This memo covers 11 crystals that contain barium. Their densities of states near the Fermi level were calculated with VASP 6.6.1 using r2SCAN+rVV10, and the results are tabulated below. The geometries used here are those obtained from an earlier relaxation with r2SCAN. Unlike the other columns, the mean atomic mass is fixed by the formula and not calculated.

```
crystal           structure  DOS within 0.2 eV of the Fermi level (states/eV per atom)  mean atomic mass (u)
BaRh2Sb2             I4/mmm                                                      0.811                   117
BaRu2As2             I4/mmm                                                      0.344                    98
BaPtSi3                I4mm                                                      0.328                    83
BaRh2P2              I4/mmm                                                      0.663                    81
BaTa2PbO6            P4/mmm                                                      0.336                    80
BaTaO3     cubic perovskite                                                      0.232                    73
Ba2SnPbO6            P4/mmm                                                      0.183                    70
BaSrTa2O6            P4/mmm                                                      0.244                    68
Ba2ZrTaO6            P4/mmm                                                      0.196                    64
BaMgSi               P4/nmm                                                      0.097                    63
BaCuO2                 Cmcm                                                      0.169                    58
```

There is a general tendency for the density of states near the Fermi level to be higher where the mean atomic mass is higher. This does not hold for every pair. BaRu2As2 has the higher mean atomic mass (98 u against 81 u for BaRh2P2), yet its density of states near the Fermi level is lower: 0.344 states/eV per atom against 0.663 states/eV per atom. The mean atomic mass hardly differs between BaRh2P2 and BaTa2PbO6 (81 u, 80 u), whereas the density of states near the Fermi level does (0.663 states/eV per atom, 0.336 states/eV per atom). The calculations do not indicate which of these crystals can be made. Some have so far been described only on paper.